**Calculated band gap and mean nearest-neighbour distance of crystals of space group P2_1/m**

The table below lists the band gap and mean nearest-neighbour distance of 10 crystals of space group P2_1/m, as calculated with optB88-vdW in CP2K 2026.2. Unlike the other columns, the mean atomic mass comes from the formula of each crystal rather than from the calculations.

```json
[
  {"crystal": "Ge2Te", "mean atomic mass (u)": 90.95, "band gap (eV)": 0.0, "mean nearest-neighbour distance (Å)": 2.576},
  {"crystal": "Re2Te3Se", "mean atomic mass (u)": 139.03, "band gap (eV)": 0.0, "mean nearest-neighbour distance (Å)": 2.646},
  {"crystal": "GeSnTe", "mean atomic mass (u)": 106.31, "band gap (eV)": 0.0, "mean nearest-neighbour distance (Å)": 2.737},
  {"crystal": "Sc3AlN4", "mean atomic mass (u)": 27.23, "band gap (eV)": 0.3, "mean nearest-neighbour distance (Å)": 2.174},
  {"crystal": "Si2PbN4", "mean atomic mass (u)": 45.63, "band gap (eV)": 0.9, "mean nearest-neighbour distance (Å)": 1.790},
  {"crystal": "HfTiN2Cl2", "mean atomic mass (u)": 54.21, "band gap (eV)": 1.2, "mean nearest-neighbour distance (Å)": 2.193},
  {"crystal": "HfTiBr2N2", "mean atomic mass (u)": 69.03, "band gap (eV)": 1.2, "mean nearest-neighbour distance (Å)": 2.245},
  {"crystal": "Si2SnN4", "mean atomic mass (u)": 32.99, "band gap (eV)": 2.2, "mean nearest-neighbour distance (Å)": 1.778},
  {"crystal": "BaCSIN", "mean atomic mass (u)": 64.46, "band gap (eV)": 3.4, "mean nearest-neighbour distance (Å)": 2.089},
  {"crystal": "Si2GeN4", "mean atomic mass (u)": 26.40, "band gap (eV)": 3.5, "mean nearest-neighbour distance (Å)": 1.755}
]
```

Across the table, crystals with a higher mean atomic mass mostly have a larger mean nearest-neighbour distance as well, although the link is not strict. Not every pair fits the tendency. The mean atomic mass of Si2PbN4 (45.63 u) is higher than that of Sc3AlN4 (27.23 u), but the mean nearest-neighbour distance of Si2PbN4, 1.790 Å, is smaller than the 2.174 Å found for Sc3AlN4. The mean nearest-neighbour distance grows steadily through the series Si2GeN4 1.755 Å, Si2SnN4 1.778 Å, Si2PbN4 1.790 Å, where one element is replaced by the next one down its group. Of the crystals in the table, GeSnTe has the largest mean nearest-neighbour distance, at 2.737 Å, and Si2GeN4 the smallest mean nearest-neighbour distance, at 1.755 Å. These calculations leave open whether all the crystals can be made, since some of them have so far existed only on paper.